## Net spin moment per atom, density and lattice parameter a for a set of crystals of space group Fm-3m that contain molybdenum

For 6 crystals of space group Fm-3m that contain molybdenum, the net spin moment per atom, density and lattice parameter a were calculated with r2SCAN. The calculations were run in GPAW, and the results are collected in the table below. The mean atomic mass is not a calculated result. It follows directly from the chemical formula.

```
crystal    net moment per atom (μB)  density (g/cm³)   a (Å)  mean atomic mass (u)
Cs2MoBr6                      0.222             4.41  10.821                  93.5
Tl2MoCl6                      0.222             5.00   9.840                  79.7
Cd6Mo                         0.029             8.56   8.425                 110.1
Ba2MnMoO6                     0.500             6.27   8.205                  52.2
Ba2WMoO6                      0.200             7.96   8.156                  65.0
Ba2CoMoO6                     0.300             6.64   8.071                  52.6
```

The mean atomic mass and the lattice parameter a tend to increase together. The tendency does not hold for Cd6Mo and Cs2MoBr6. Of the two, Cd6Mo has the higher mean atomic mass, at 110.1 u compared with 93.5 u. Its lattice parameter a, however, is smaller: 8.425 Å compared with 10.821 Å. Among the 3 entries that contain oxygen, the mean lattice parameter a is 8.144 Å. Among the other entries, it is 9.695 Å.